Table of volume per atom, density and density of states near the Fermi level for crystals that contain sulfur

This entry holds the volume per atom, density and density of states near the Fermi level of 16 crystals that contain sulfur, as calculated with vdW-DF-cx in SIESTA 5.4.2. Unlike the other columns, the mean atomic mass is taken from the formula rather than calculated.

```
crystal            volume per atom (Å³)  density (g/cm³)  DOS within 0.2 eV of the Fermi level (states/eV per atom)  mean atomic mass (u)
YPbPS (P4/mmm)                   24.123            6.181                                                      0.064                  89.8
TaVS5 (Amm2)                     23.095            4.029                                                      0.554                  56.0
MgCuSeS (P3m1)                   22.209            3.718                                                      0.569                  49.7
TaPtTe2S2 (P2/m)                 21.883            8.794                                                      0.478                 115.9
TiMoTe2S2 (P-6m2)                21.429            5.982                                                      0.826                  77.2
CuGeAsS (R3m)                    20.510            4.922                                                      0.080                  60.8
WSnS4 (Cm)                       20.424            5.838                                                      0.363                  71.8
Li2SnPbS5 (P3m1)                 20.387            4.526                                                      0.343                  55.6
NbWSe2S2 (P-6m2)                 19.717            7.001                                                      0.475                  83.1
TiWSe2S2 (P3m1)                  19.304            6.505                                                      0.316                  75.6
NbPt2S6 (C2/m)                   18.880            6.601                                                      0.572                  75.0
TiS2 (CdI2 type)                 18.504            3.350                                                      0.168                  37.3
Re2SeS3 (Cm)                     18.067            8.388                                                      0.285                  91.3
NbNiS4 (P-6m2)                   17.500            4.426                                                      0.583                  46.6
VMoS4 (P-6m2)                    17.239            4.417                                                      0.315                  45.9
VWS4 (Cm)                        17.070            5.886                                                      0.508                  60.5
```

The highest density in the table belongs to TaPtTe2S2 (8.794 g/cm³), the lowest to TiS2 (3.350 g/cm³). Broadly, a higher density comes with a higher mean atomic mass in this table, although the pattern is not strict. The tendency does not hold for NbPt2S6 and YPbPS. Although NbPt2S6 has the higher density, 6.601 g/cm³ compared with 6.181 g/cm³, its mean atomic mass of 75.0 u is lower than the 89.8 u of YPbPS. One might expect YPbPS to be denser than NbPt2S6, given its heavier atoms. It is less dense because its atoms take up more room: 24.123 Å³ per atom versus 18.880 Å³. With density being mean atomic mass over volume per atom, that is the full explanation.